# Point defects in crystals that contain sulfur: calculated change in volume per atom and substitution energy

For 11 point defects in crystals that contain sulfur, we calculated the change in volume per atom and substitution energy with PBEsol, using Quantum ESPRESSO. The results are given below.

| crystal | crystal structure | defect | change in volume (%) | substitution energy (eV) |
|---|---|---|---|---|
| Sc2CdS4 | spinel | Ca-doped, cell of 28 atoms | 1.694 | -2.5 |
| TiSn3S8 | R-3m | P-doped, cell of 24 atoms | 1.289 | 2.1 |
| Sc2ZrAs2S2 | Pmmm | Se-doped, cell of 28 atoms | 0.783 | 0.3 |
| Ti5S8 | C2/m | Cl-doped, cell of 26 atoms | 0.631 | 0.1 |
| Cd6SeS5 | P-3m1 | As-doped, cell of 36 atoms | 0.588 | 2.0 |
| Hg2TeS | P3m1 | Cd-doped, cell of 36 atoms | -0.118 | -0.6 |
| MnS | R-3m | As-doped, cell of 28 atoms | -0.136 | 1.9 |
| HfSiS | P4/nmm | Ti-doped, −1% biaxial strain in the (001) plane, cell of 24 atoms | -0.652 | 0.5 |
| CdS | wurtzite | Au-doped, cell of 36 atoms | -0.668 | 2.4 |
| TlS | I4/mcm | Ge-doped, cell of 32 atoms | -0.735 | -0.5 |
| Zn4Cd2SeS5 | P3m1 | Cu-doped, cell of 36 atoms | -2.147 | 0.6 |

Of the crystals in the table, Au-doped CdS has the highest substitution energy (2.4 eV) and Ca-doped Sc2CdS4 the lowest substitution energy (-2.5 eV). In this table, the change in volume per atom and the substitution energy vary largely independently of each other. Defect energies are for neutral defects, with atoms exchanged with the pure elements.